A table of maximum zone-centre phonon frequency without LO shift and volume per atom for crystals of space group Amm2

The table below lists the maximum zone-centre phonon frequency without LO shift and volume per atom of 9 crystals of space group Amm2, all calculated with LDA in CP2K 2026.2.

```
crystal     max. phonon at Γ, no LO shift (cm⁻¹)  volume per atom (Å³)
GeSnO3                                     706.6                  12.8
CdSn3O4                                    530.4                  16.4
ZnHg3Se4                                   200.4                  26.5
ZnHg3S4                                    312.8                  23.1
SnSiO3                                     719.6                  12.5
GaIn3SbAs3                                 223.3                  27.8
ZnHg3Te4                                   169.1                  32.2
Al4SbAs3                                   380.8                  23.8
Si5Sn3                                     442.9                  24.0
```

Of all the crystals in the table, SnSiO3 has the highest maximum zone-centre phonon frequency without LO shift at 719.6 cm⁻¹, while ZnHg3Te4 has the lowest maximum zone-centre phonon frequency without LO shift at 169.1 cm⁻¹. On the whole, crystals with a higher maximum zone-centre phonon frequency without LO shift have a smaller volume per atom, though not every pair follows this.

Si5Sn3 goes against this: its maximum zone-centre phonon frequency without LO shift is higher than that of ZnHg3S4 (442.9 cm⁻¹ against 312.8 cm⁻¹), yet its volume per atom is larger (24.0 Å³ against 23.1 Å³). The 3 crystals that contain oxygen have a mean maximum zone-centre phonon frequency without LO shift of 652.2 cm⁻¹. The others average 288.2 cm⁻¹.